The table lists maximum atomic spin moment and maximum gap near the Fermi level for 8 point defects in crystals that contain carbon, all computed with PBE in CP2K. The crystal structures used here were relaxed with PBEsol first.

```
crystal     crystal structure                                                                defect  max. spin moment of an atom (μB)  max. gap near the Fermi level (eV)
KLaC4                      C2                                          La vacancy, cell of 23 atoms                             0.191                                 2.2
Hf2Si3C5                 P3m1                                             B-doped, cell of 30 atoms                             0.310                                 0.8
C                    I4_1/amd    C vacancy, −1% biaxial strain in the (001) plane, cell of 31 atoms                             0.458                                 1.9
ZnCdC4S4N4                I-4                                     N-on-S antisite, cell of 28 atoms                             0.592                                 2.9
SiC3                      R3m  N-doped, −0.75% biaxial strain in the (0001) plane, cell of 28 atoms                             0.637                                 0.4
SnC                    P6_3mc                     6.25% V, +0.8% biaxial strain in the (0001) plane                             1.108                                 0.7
SiC                      Amm2      V-doped, +3% biaxial strain in the (001) plane, cell of 32 atoms                             1.174                                 0.4
GeSnC2                      –                                   Ge vacancy, sheet, cell of 31 atoms                             1.179                                 0.7
```

Split the table: the 3 crystals that contain silicon average 0.5 eV in maximum gap near the Fermi level, the others 1.7 eV. Where the maximum gap near the Fermi level is larger, the maximum atomic spin moment is mostly smaller. An exception: the N-on-S antisite in ZnCdC4S4N4 has a larger maximum gap near the Fermi level than B-doped Hf2Si3C5 (2.9 eV, 0.8 eV), and still its maximum atomic spin moment is larger (0.592 μB, 0.310 μB). The Ge vacancy in GeSnC2 is likewise an exception. Compared with N-doped SiC3, it has the larger maximum gap near the Fermi level (0.7 eV against 0.4 eV), while its maximum atomic spin moment (1.179 μB) is larger than that of N-doped SiC3 (0.637 μB).